## Computed formation energy, density and mean nearest-neighbour distance for a set of crystals of space group P6/mmm

For 8 crystals of space group P6/mmm, the table reports formation energy, density and mean nearest-neighbour distance as obtained from calculations with PBEsol. These calculations were carried out in GPAW. The mean atomic mass is not a calculated result. It follows directly from the chemical formula.

```
crystal     mean atomic mass (u)  formation energy (eV/atom)  density (g/cm³)  mean nearest-neighbour distance (Å)
Hf4Tl3                       190                        0.06            14.52                                 2.86
NaLaPd10                     102                       -0.24             9.60                                 2.72
LaNi5                         72                       -0.26             8.72                                 2.49
MgGa6Co6                      61                       -0.23             7.84                                 2.48
SrTiRu6Si4                    71                       -0.31             7.56                                 2.51
CeGa2                         93                       -0.57             7.27                                 2.70
Y3ScB8                        33                       -0.68             4.86                                 2.11
Na3N                          21                        0.26             1.72                                 2.46
```

- At 14.52 g/cm³, the density of Hf4Tl3 is the highest in the set. At 1.72 g/cm³, that of Na3N is the lowest.
- The data show a tendency for the mean atomic mass and the density to move together. A crystal with a higher mean atomic mass mostly has a higher density.
- One exception concerns CeGa2 and MgGa6Co6. Of the two, CeGa2 has the higher mean atomic mass, at 93 u compared with 61 u. Its density of 7.27 g/cm³ is nevertheless lower than the 7.84 g/cm³ found for MgGa6Co6.
- CeGa2 is less dense than MgGa6Co6 despite its heavier atoms. The explanation lies entirely in atomic volume. The volume per atom is 21.3 Å³ for CeGa2 and 13.0 Å³ for MgGa6Co6.